Calculated values only: formation energy and band gap of 11 crystals of space group Ibam that contain sulfur, obtained with Quantum ESPRESSO 7.5 at the PBEsol level. The column for mean atomic mass is taken from the formula of each crystal.

| crystal | formation energy (eV/atom) | mean atomic mass (u) | band gap (eV) |
|---|---|---|---|
| Na2ZnS2 | -0.993 | 35 | 2.394 |
| Li2Tl2SnS4 | -0.721 | 74 | 1.702 |
| Na2CdS2 | -0.889 | 45 | 1.693 |
| LiAg3S2 | -0.363 | 66 | 1.377 |
| Cs2MnS2 | -0.985 | 77 | 1.032 |
| Tl2Ag2SnS4 | -0.286 | 97 | 0.967 |
| Tl2Au2SnS4 | -0.244 | 117 | 0.835 |
| InAg3S2 | -0.005 | 84 | 0.380 |
| Tl2Cu2SnS4 | -0.325 | 87 | 0.000 |
| Cs2CrS2 | -0.860 | 76 | 0.000 |
| Cs2CoS2 | -0.806 | 78 | 0.000 |

Going down the group, with one element exchanged at each step, the band gap does not move in one direction: Tl2Cu2SnS4 0.000 eV, Tl2Ag2SnS4 0.967 eV, Tl2Au2SnS4 0.835 eV. Sorting by band gap puts the crystals roughly, but not strictly, in order of falling mean atomic mass. Not every pair fits. Tl2Ag2SnS4 has 0.967 eV for the band gap and Cs2CrS2 has 0.000 eV, but the mean atomic mass of Tl2Ag2SnS4 (97 u) is higher than that of Cs2CrS2 (76 u). Splitting the table, the 3 crystals that contain caesium give a mean band gap of 0.344 eV, and the remaining ones 1.169 eV.